Band gap and maximum lasting d-shell moment of crystals that contain fluorine

Calculations with PBEsol+DMFT, run in w2dynamics 1.1.5 on the bands of Quantum ESPRESSO 7.5, provide the band gap and maximum lasting d-shell moment of the 16 crystals that contain fluorine in the table below. The crystal structures come from an earlier relaxation with r2SCAN. The calculations assume a paramagnet at 600 K.

| crystal | structure | band gap (eV) | max. lasting moment of a d shell (μB) |
|---|---|---|---|
| CaFePF | P4/nmm | 0.00 | 0.27 |
| CaFeAsF | P4/nmm | 0.00 | 0.60 |
| NaMoF6 | Fm-3m | 0.59 | 0.90 |
| Ba2PdF6 | I4/mmm | 3.38 | 1.82 |
| ZrPdF6 | R-3 | 4.54 | 1.85 |
| Ba2NiF6 | I4/mmm | 6.83 | 1.93 |
| HfTiF6 | Fm-3m | 2.55 | 1.97 |
| MoBiF6 | R-3 | 2.70 | 2.88 |
| CoPtF6 | R-3 | 2.47 | 2.90 |
| HfVF6 | Fm-3m | 4.13 | 2.96 |
| CaFeSbF | P4/nmm | 0.00 | 3.18 |
| Ba2Fe2Se2OF2 | I4/mmm | 1.94 | 3.82 |
| Ba2FeF6 | I4/mmm | 5.50 | 3.90 |
| MnPbPF | P4/nmm | 0.00 | 3.95 |
| CaMnPF | P4/nmm | 0.41 | 4.17 |
| SrMnPF | P4/nmm | 1.09 | 4.43 |

With 3.90 μB and 3.95 μB, Ba2FeF6 and MnPbPF almost match in maximum lasting d-shell moment, yet they reach a band gap of 5.50 eV and 0.00 eV. The band gap does not follow the maximum lasting d-shell moment in any clear way here. The mean band gap is 0.10 eV among the 4 crystals that contain calcium, compared with 2.98 eV among the others.